**Calculated density and formation energy for crystals of space group Pmm2 that contain oxygen**

We calculated the density and formation energy of 9 crystals of space group Pmm2 that contain oxygen with MACE-MPA-0, using MACE 0.3.16, and list them in the table. Only the mean atomic mass is not a calculated result. It is obtained from the formula.

```
crystal    density (g/cm³)  formation energy (eV/atom)  mean atomic mass (u)
ZrHf2SnO8             8.36                      −3.123                    58
Sr2ZrNbO6             5.31                      −3.115                    46
Sr2ZrSnO6             5.57                      −2.846                    48
K2TaNbO6              5.56                      −2.707                    45
Ca2TiRuO6             4.47                      −2.536                    33
ZrHfSe2O2             6.25                      −2.183                    77
Na2MgGeO4             3.95                      −1.931                    26
CaZnSO                3.64                      −1.590                    38
SnPbBi2O6             7.90                      −1.318                    84
```

The density and the mean atomic mass largely go together: a higher density usually comes with a higher mean atomic mass. ZrHf2SnO8 and ZrHfSe2O2 provide a counterexample. The density of ZrHf2SnO8 is higher (8.36 g/cm³ against 6.25 g/cm³), but the mean atomic mass of ZrHf2SnO8 is lower (58 u against 77 u). Density is the mean atomic mass divided by the volume per atom, so a crystal with heavier atoms can still be less dense if each atom takes up enough room. This is the case for ZrHfSe2O2, with 20.36 Å³ per atom against 11.50 Å³ for ZrHf2SnO8.

These results say nothing about whether every crystal listed can be synthesised, and some are known only as computed structures.